Shear modulus and bulk modulus of crystals of three elements: calculated values

The table lists the shear modulus and bulk modulus of 18 crystals of three elements, calculated with PET-OMat-S+D3(BJ) in UPET 0.3.1.

| crystal | structure | shear modulus (GPa) | bulk modulus (GPa) |
|---|---|---|---|
| Si5GeN8 | I-4 | 146.6 | 246 |
| TiSi5N8 | I-4 | 105.4 | 236 |
| Si7SnC8 | P3m1 | 159.7 | 202 |
| Zn2BeS3 | P3m1 | 38.8 | 82 |
| In5As3N2 | C2 | 31.7 | 74 |
| Ga4In3P7 | R3m | 37.7 | 72 |
| GaAl3As4 | P-43m | 39.6 | 71 |
| GaIn5P6 | P3m1 | 31.7 | 67 |
| Ge2N2O | Cmc2_1 | 59.4 | 62 |
| In2SbAs | P3m1 | 17.9 | 45 |
| ZrHf2S6 | C2/m | 28.7 | 42 |
| CaReH9 | P6_3/mmc | 16.2 | 42 |
| Ba4As2O | I4/mmm | 23.8 | 41 |
| Zr3HfSe8 | P-3m1 | 29.1 | 41 |
| MgGa2Se4 | R-3m | 12.0 | 30 |
| GaIn3Se4 | Cm | 15.0 | 28 |
| NaLi5Bi2 | P3m1 | 20.7 | 27 |
| ScAgBr4 | P2/m | 7.9 | 18 |

Sorting by shear modulus shows a tendency: a higher shear modulus is usually paired with a higher bulk modulus. Ge2N2O departs from the tendency relative to In5As3N2: a higher shear modulus (59.4 GPa against 31.7 GPa) with a lower bulk modulus (62 GPa against 74 GPa).

Zr3HfSe8 also runs against the tendency. Its shear modulus is higher than that of In2SbAs (29.1 GPa against 17.9 GPa), yet its bulk modulus is lower than that of In2SbAs (41 GPa against 45 GPa). Mean shear modulus: 137.2 GPa for the 3 crystals that contain silicon, 27.3 GPa for the rest.